For this exercise we take 10 crystals that contain titanium and tabulate their net spin moment per atom and density of states near the Fermi level. Every value was calculated with optB88-vdW, using SIESTA. The crystal structures had been relaxed beforehand with PBE.

| crystal | structure | net moment per atom (μB) | DOS within 0.2 eV of the Fermi level (states/eV per atom) |
|---|---|---|---|
| KTi2FeO6 | P4/mmm | 0.5 | 0.18 |
| LaTiAl2O6 | P4/mmm | 0.1 | 0.19 |
| La2TiFeO6 | P4/mmm | 0.3 | 0.32 |
| Sr2TiRuO6 | I4/m | 0.2 | 0.33 |
| TiVO4 | Cmmm | 0.2 | 0.49 |
| HfTiVN3 | Imm2 | 0.2 | 0.52 |
| TiVO4 | I-4m2 | 0.2 | 0.54 |
| Ti4Cr2CN | P-3m1 | 0.5 | 0.63 |
| Ti3FeSi4 | R3 | 0.1 | 0.66 |
| TiCo2Ag | P-6m2 | 0.2 | 0.86 |

In this table there is no clear relation between the density of states near the Fermi level and the net spin moment per atom. The 6 crystals that contain oxygen have a mean density of states near the Fermi level of 0.34 states/eV per atom, while the others average 0.67 states/eV per atom.